Calculated with PBEsol in SIESTA: transverse speed of sound and maximum zone-centre phonon frequency without LO shift of 14 crystals of space group P-4m2.

| crystal | transverse speed of sound (km/s) | max. phonon at Γ, no LO shift (cm⁻¹) |
|---|---|---|
| Si11Sn | 4.50 | 504 |
| YGaN2 | 2.40 | 595 |
| Si3Sn | 3.56 | 459 |
| Si3Pb | 2.73 | 446 |
| Al3CuP2Se2 | 3.08 | 450 |
| Al3CuAs2Te2 | 2.59 | 373 |
| Al2BiAs | 2.38 | 340 |
| SiGe2Pb | 2.23 | 353 |
| Al3CuAs2Se2 | 2.76 | 397 |
| GaBP2 | 4.70 | 683 |
| In2AsP | 2.35 | 302 |
| InBP2 | 3.59 | 644 |
| Al2SbAs | 2.89 | 359 |
| AgInTe2 | 1.48 | 176 |

Sorting by transverse speed of sound brings out a trend. A higher transverse speed of sound generally means a higher maximum zone-centre phonon frequency without LO shift. Al2SbAs and YGaN2 go against this. Al2SbAs has the higher transverse speed of sound (2.89 km/s against 2.40 km/s), yet its maximum zone-centre phonon frequency without LO shift is lower: 359 cm⁻¹ against 595 cm⁻¹. 4.70 km/s for GaBP2 is the highest transverse speed of sound listed. The lowest is 1.48 km/s, for AgInTe2. The transverse speed of sound of YGaN2 (2.40 km/s) hardly differs from that of Al2BiAs (2.38 km/s). Their maximum zone-centre phonon frequency without LO shift, at 595 cm⁻¹ and 340 cm⁻¹, differs a good deal.